### Electron affinity, minimum direct gap and ionisation energy for a set of films that contain tin

VASP was used to compute the electron affinity, minimum direct gap and ionisation energy of 6 films that contain tin with PBE+rVV10L. The table collects the results. The atom positions and cell shapes come from an earlier relaxation with PBE.

\begin{tabular}{lrrrrr}
\hline
crystal & crystal structure & film & electron affinity (eV) & minimum direct gap (eV) & ionisation energy (eV) \\
\hline
Ge2Sn3C(11-20) & P3m1 & 4.1 Å & 4.1 & 0.61 & 4.50 \\
SnGeSiC(11-20) & P3m1 & 7.5 Å & 4.4 & 0.15 & 4.59 \\
SnPb4Te2Se3(11-20) & R3m & 8.9 Å & 3.8 & 0.99 & 4.74 \\
HfSnO4(001) & P2/c & 7.9 Å & 3.9 & 2.09 & 5.97 \\
TiSnS4(110) & Imma & 7.6 Å & 5.6 & 0.62 & 6.21 \\
SnO2(100) & Pbcn & 7.2 Å & 6.8 & 1.27 & 7.94 \\
\hline
\end{tabular}

At the top for minimum direct gap stands HfSnO4(001), with 2.09 eV. At the bottom stands SnGeSiC(11-20), with 0.15 eV. In most cases, the crystal with the higher ionisation energy also has the larger minimum direct gap. SnGeSiC(11-20) and Ge2Sn3C(11-20) go against the trend. The ionisation energy is 4.59 eV for SnGeSiC(11-20) and 4.50 eV for Ge2Sn3C(11-20). But the minimum direct gap is 0.15 eV for SnGeSiC(11-20) and 0.61 eV for Ge2Sn3C(11-20), so it is smaller for SnGeSiC(11-20).